### Density of states near the Fermi level and maximum atomic spin moment of selected films with (0001) faces that contain nickel

For 8 films with (0001) faces that contain nickel, the density of states near the Fermi level and maximum atomic spin moment given below were computed with FLEUR MaX-R8.1 at the PBE level. Structural relaxation preceded the present calculations and was carried out with PBEsol.

```
crystal          crystal structure                     film  DOS within 0.2 eV of the Fermi level (states/eV per atom)  max. spin moment of an atom (μB)
Ni(0001)                       hcp                   10.0 Å                                                        1.9                               0.7
NiPtIr(0001)                     –  13 Å, Ir at the surface                                                        1.5                               0.8
NiPt2(0001)                      –  13 Å, Pt at the surface                                                        1.4                               0.9
NiPdPt(0001)                     –  13 Å, Pd at the surface                                                        1.5                               1.0
NiPtRh(0001)                     –  13 Å, Rh at the surface                                                        1.3                               1.0
Co3Ni2(0001)                     –  10 Å, Ni at the surface                                                        1.2                               1.7
Mn3Ni3Sn2(0001)                  –   8 Å, Ni at the surface                                                        0.8                               2.6
Fe3Ni2(0001)                  R-3m                    8.1 Å                                                        1.2                               3.0
```

A higher density of states near the Fermi level is, for the most part, accompanied by a smaller maximum atomic spin moment. This tendency is not without exceptions. Although NiPdPt(0001) has the higher density of states near the Fermi level (1.5 states/eV per atom against 1.4 states/eV per atom for NiPt2(0001)), its maximum atomic spin moment of 1.0 μB is larger than that of NiPt2(0001), 0.9 μB.